The electron affinity, band gap and ionisation energy of films with (100) faces from calculation

Below are the electron affinity, band gap and ionisation energy of 16 films with (100) faces, all calculated with PBE using GPAW.

| crystal | crystal structure | film | electron affinity (eV) | band gap (eV) | ionisation energy (eV) |
|---|---|---|---|---|---|
| BaSrF4(100) | Pmn2_1 | 4.0 Å | 1.41 | 6.40 | 7.813 |
| ZrTiO4(100) | Pmn2_1 | 3.9 Å | 3.41 | 4.14 | 7.549 |
| CaCdF4(100) | Pmmn | 7.8 Å | 3.21 | 3.83 | 7.048 |
| SrCaTi2O6(100) | – | 8 Å, O at the surface | 3.64 | 2.44 | 6.076 |
| KLaTi2O6(100) | I-42m | 11.1 Å | 3.54 | 2.41 | 5.951 |
| Pb4TeS3(100) | C2/m | 14.2 Å | 4.08 | 1.33 | 5.410 |
| Li3PSe4(100) | I-42m | 8.9 Å | 4.16 | 1.25 | 5.402 |
| ZnCd2Te3(100) | I-4m2 | 6.8 Å | 3.75 | 1.48 | 5.230 |
| MgZnO2(100) | C2/m | 6.4 Å | 3.10 | 2.10 | 5.193 |
| InCuSe2(100) | Pmn2_1 | 4.1 Å | 4.42 | 0.51 | 4.925 |
| NaBiS2(100) | Fdd2 | 10.2 Å | 3.88 | 1.02 | 4.900 |
| As2Te3(100) | C2/m | 13.9 Å | 4.29 | 0.52 | 4.810 |
| Si2Ge3Sn(100) | I-4m2 | 4.1 Å, H-capped | 3.33 | 1.39 | 4.720 |
| SiGe2(100) | I-4m2 | 8.0 Å, H-capped | 3.34 | 1.23 | 4.567 |
| SiGe6(100) | C2/m | 16.3 Å, H-capped | 3.88 | 0.57 | 4.455 |
| Mg3Zn2Sn3O8(100) | – | 8 Å, Sn at the surface | 3.07 | 1.19 | 4.261 |

At the top of the band gap range is BaSrF4(100) with 6.40 eV, and at the bottom is InCuSe2(100) with 0.51 eV. The ionisation energy and the band gap tend to move together in this set: crystals with a higher ionisation energy usually have a larger band gap. An exception to this is InCuSe2(100). Its ionisation energy (4.925 eV) is higher than that of SiGe2(100) (4.567 eV), yet its band gap (0.51 eV) is smaller than the 1.23 eV of SiGe2(100).